### Calculated formation energy and longitudinal speed of sound for crystals that contain cadmium

The table lists 10 crystals that contain cadmium. For each one it gives the formation energy and longitudinal speed of sound. All values were calculated with SevenNet-l3i5 in SevenNet.

| crystal | structure | formation energy (eV/atom) | longitudinal speed of sound (km/s) |
|---|---|---|---|
| Mg4CdO5 | I4/mmm | −2.286 | 7.5 |
| MgZn3Cd2O6 | Cm | −1.456 | 5.3 |
| CdBiO3 | R3 | −1.021 | 4.1 |
| Cd7Te2Se2S3 | Imm2 | −0.573 | 3.5 |
| Zn3CdTe2SeS | Amm2 | −0.563 | 3.8 |
| Cd3TeSeS | Cm | −0.559 | 3.4 |
| Cd2HgSe2S | I-4m2 | −0.490 | 3.4 |
| ZnCd2Hg3Te3Se3 | Cm | −0.353 | 2.9 |
| ZnCdHg4Te3Se3 | Cm | −0.294 | 2.8 |
| Rb2Cd8As5P | Pm | −0.246 | 2.9 |

As a rule, a higher formation energy comes with a lower longitudinal speed of sound. There may be exceptions. Take Zn3CdTe2SeS and Cd7Te2Se2S3. The formation energy of Zn3CdTe2SeS is higher (−0.563 eV/atom vs. −0.573 eV/atom), but its longitudinal speed of sound is higher (3.8 km/s vs. 3.5 km/s). This goes against the trend.

The mean formation energy is −1.588 eV/atom for the 3 crystals that contain oxygen. It is −0.440 eV/atom for the remaining crystals. Of all crystals in the table, Rb2Cd8As5P has the highest formation energy (−0.246 eV/atom). Mg4CdO5 has the lowest formation energy (−2.286 eV/atom).